For 6 crystals that contain nitrogen, the static permittivity, Debye temperature and volume per atom given below were calculated with PBEsol using VASP.

```
crystal           structure  static relative permittivity  elastic Debye temperature (K)  volume per atom (Å³)
RbN3                   R-3m                           4.5                            154                 23.08
CuAg2Se2C3SN3            Cm                           6.2                            193                 21.47
Ge2N2O               Cmc2_1                           7.6                            500                 13.85
YScInN3                P3m1                          44.9                            580                 12.66
HfNF           half-Heusler                          28.3                            439                 11.07
Si5SnN8               F-43m                          13.6                            977                  9.08
```

The volume per atom ranges from 9.08 Å³ for Si5SnN8 to 23.08 Å³ for RbN3. Comparing any two crystals, the one with the higher Debye temperature usually has the smaller volume per atom. For Ge2N2O and HfNF, the Debye temperature is 500 K and 439 K, and the volume per atom is 13.85 Å³ and 11.07 Å³. Here the crystal with the higher Debye temperature has the larger volume per atom, against the tendency.